We calculate the ionisation energy, electron affinity and minimum direct gap of 6 films that contain selenium. We use rev-vdW-DF2 and run the calculations in VASP 6.6.1. The table below shows the results. r2SCAN provides the relaxed structures. The calculations here start from them.

| crystal | crystal structure | film | ionisation energy (eV) | electron affinity (eV) | minimum direct gap (eV) |
|---|---|---|---|---|---|
| Ca2TeSe(11-20) | R3m | 9.5 Å | 5.31 | 3.095 | 2.257 |
| CdPbSe2(10-10) | P6_3mc | 11.0 Å | 5.49 | 4.209 | 1.317 |
| ZnCdSe2(11-20) | P3m1 | 6.2 Å | 6.00 | 4.216 | 1.782 |
| Ge6TeSe5(010) | Cm | 11.9 Å | 5.14 | 4.305 | 1.058 |
| Pb3TeSe2(010) | C2/c | 19.8 Å | 4.85 | 4.503 | 0.393 |
| InAgSe2(110) | I-42d | 6.4 Å | 5.82 | 4.515 | 1.309 |

The table shows a trend. The electron affinity is usually smaller in crystals whose minimum direct gap is larger. An exception is ZnCdSe2(11-20) against CdPbSe2(10-10): ZnCdSe2(11-20) has the larger minimum direct gap of the two (1.782 eV against 1.317 eV), yet its electron affinity of 4.216 eV is larger than that of CdPbSe2(10-10) (4.209 eV). Ca2TeSe(11-20) has the largest minimum direct gap in the table, at 2.257 eV. Pb3TeSe2(010) has the smallest, at 0.393 eV.